# Calculated defect formation energy and gap between filled and empty levels of point defects in crystals that contain bismuth

Calculations with PBE in SIESTA provided the defect formation energy and gap between filled and empty levels of 12 point defects in crystals that contain bismuth, which are listed in the table below.

```
crystal        crystal structure                                                              defect  defect formation energy (eV)  gap between filled and empty levels (eV)
Bi2Se2O                        –                   Se vacancy (4-fold site), sheet, cell of 19 atoms                           1.0                                     0.499
In2BiSbTe6                     –  In-on-Te antisite (next to 2 Bi and 1 In), sheet, cell of 20 atoms                           1.2                                     0.000
Bi2Sb2Te3Se3                   –                  Te vacancy (next to 3 Sb), sheet, cell of 19 atoms                           1.3                                     0.220
BiSbTe3                        –         Te vacancy (next to 3 Bi and 3 Sb), sheet, cell of 34 atoms                           1.8                                     0.592
SnBiSbTe4                      –         Te vacancy (next to 3 Sb and 3 Sn), sheet, cell of 27 atoms                           2.0                                     0.148
InBi2SbTe6                     –                   Bi vacancy (site 1 of 2), sheet, cell of 19 atoms                           2.1                                     0.000
Fe2BiSbO6                     R3                                   Cu interstitial, cell of 31 atoms                           2.1                                     0.000
ScBi2SbTe4Se2                  –         Te vacancy (next to 1 Sb and 2 Sc), sheet, cell of 19 atoms                           2.2                                     0.387
Al2BiSb                       Pm                          Sb vacancy (site 1 of 3), cell of 23 atoms                           3.3                                     0.000
KBiS2                       R-3m                                        Bi vacancy, cell of 27 atoms                           4.9                                     0.000
Sc2FeBiO6                     R3                   Bi-on-Sc antisite (site 1 of 2), cell of 40 atoms                           7.0                                     0.865
Mg2VBiO6                    Pnma                                         V vacancy, cell of 39 atoms                          12.2                                     0.516
```

A mean gap between filled and empty levels of 0.470 eV is found for the 4 crystals that contain oxygen, compared with 0.168 eV for the rest. The values in the table reveal no clear connection between defect formation energy and gap between filled and empty levels. Defect energies here refer to neutral defects and to atoms exchanged with the pure elements.